## Crystals that contain gallium: density and mean nearest-neighbour distance

This table holds calculated density and mean nearest-neighbour distance for 9 crystals that contain gallium. The method was MACE-MPA-0, and the program was MACE. The mean atomic mass is not a calculated result. It follows from the formula.

\begin{tabular}{lrrr}
\hline
crystal & density (g/cm³) & mean nearest-neighbour distance (Å) & mean atomic mass (u) \\
\hline
Al2GaInN4 (Pm) & 5.03 & 1.936 & 37 \\
LaGa2BO6 (R32) & 5.73 & 1.765 & 39 \\
GaCuO2 (R3m) & 5.44 & 1.916 & 41 \\
GaB5As6 (Cm) & 5.20 & 2.112 & 48 \\
GaIn3Cu4O8 (P2/m) & 6.07 & 1.931 & 50 \\
LaGaO3 (cubic perovskite) & 7.12 & 2.118 & 51 \\
CrGa2Fe (P4/mmm) & 7.62 & 2.570 & 62 \\
Al2Ga2InAs5 (Cm) & 4.61 & 2.493 & 68 \\
Zr6AlGaCo (P-6) & 6.52 & 2.763 & 78 \\
\hline
\end{tabular}

Top of the range in mean nearest-neighbour distance: Zr6AlGaCo, 2.763 Å. Bottom: LaGa2BO6, 1.765 Å. In most cases, where the mean nearest-neighbour distance is larger, the mean atomic mass is higher. Not all pairs follow the trend. Al2GaInN4 has a larger mean nearest-neighbour distance than GaCuO2 (1.936 Å vs. 1.916 Å). Its mean atomic mass is lower, though: 37 u vs. 41 u.